# Formation energy, effective hole mass and shear modulus: values for crystals of space group Cm

The following entries cover 11 crystals of space group Cm. Their formation energy, effective hole mass and shear modulus are calculated values, obtained with PBEsol in VASP. The mean atomic mass requires no calculation beyond the formula itself.

```
crystal      formation energy (eV/atom)  mean atomic mass (u)  hole mass (mₑ)  shear modulus (GPa)
Cd4TeS3                           -0.53                 84.18           0.222                 15.7
Ga4Te2Se3S                        -0.49                 80.31           0.388                 17.1
Al2GaSb2P                         -0.22                 66.36           0.172                 34.3
AlGaIn2As3P                       -0.28                 72.76           0.093                 34.7
AlGaInAs3                         -0.31                 72.72           0.093                 35.5
Mg3ZnO4                           -2.43                 25.29           2.153                 43.5
ZrHfGe2O8                         -2.61                 45.25           2.655                 58.6
Al2GaP2N                          -0.62                 33.27           0.470                 59.7
ScGaN2                            -1.09                 35.67           0.337                 62.1
ScAl3N4                           -1.51                 22.74           2.892                 81.0
Y2ScInN4                          -1.39                 49.20           0.565                104.5
```

Crystals with a higher shear modulus tend to have a lower mean atomic mass, although the relation is not strict. The tendency does not hold for Y2ScInN4 and Mg3ZnO4. With a shear modulus of 104.5 GPa, Y2ScInN4 exceeds Mg3ZnO4 (43.5 GPa), while its mean atomic mass of 49.20 u is higher than the 25.29 u of Mg3ZnO4.

Such calculations leave open whether each of these crystals can be made, and some of them exist only on paper.